**Calculated band gap, electron affinity and ionisation energy for films with (100) faces**

We calculate the band gap, electron affinity and ionisation energy of 12 films with (100) faces with PBEsol, using CP2K 2026.2, and collect the results below. We relax all structures with r2SCAN before these calculations.

| crystal | crystal structure | film | band gap (eV) | electron affinity (eV) | ionisation energy (eV) |
|---|---|---|---|---|---|
| BaClF(100) | P4/nmm | 10.9 Å | 4.971 | 1.1 | 6.05 |
| HfO2(100) | rutile | 12.0 Å | 4.070 | 3.6 | 7.70 |
| SrZrO3(100) | Pnma | 8.7 Å | 3.563 | 2.3 | 5.82 |
| Sr2ZrTiO6(100) | I4/m | 11.2 Å | 2.933 | 3.3 | 6.26 |
| Sr2MgWO6(100) | I4/m | 8.2 Å | 1.879 | 3.6 | 5.50 |
| Ga3As2P(100) | I-4m2 | 4.0 Å | 1.533 | 3.8 | 5.29 |
| Al2InSb3(100) | I-4m2 | 4.4 Å | 1.184 | 3.8 | 5.00 |
| BaCdSbF(100) | P4/nmm | 9.1 Å | 0.769 | 2.3 | 3.10 |
| Cs2PdI6(100) | I4/mmm | 18.5 Å | 0.517 | 5.3 | 5.81 |
| CaCu2O3(100) | Pmmn | 8.1 Å | 0.463 | 3.8 | 4.31 |
| MgBi2O6(100) | P4_2/mnm | 9.7 Å | 0.461 | 7.3 | 7.76 |
| Al2B3As5(100) | C2 | 4.1 Å | 0.324 | 4.2 | 4.50 |

MgBi2O6(100) has the largest electron affinity in the table, at 7.3 eV, and BaClF(100) the smallest, at 1.1 eV. A larger electron affinity usually goes with a smaller band gap in this set. Compare HfO2(100) and BaCdSbF(100). The electron affinity of HfO2(100) is larger, 3.6 eV against 2.3 eV, yet its band gap of 4.070 eV is larger than the 0.769 eV of BaCdSbF(100).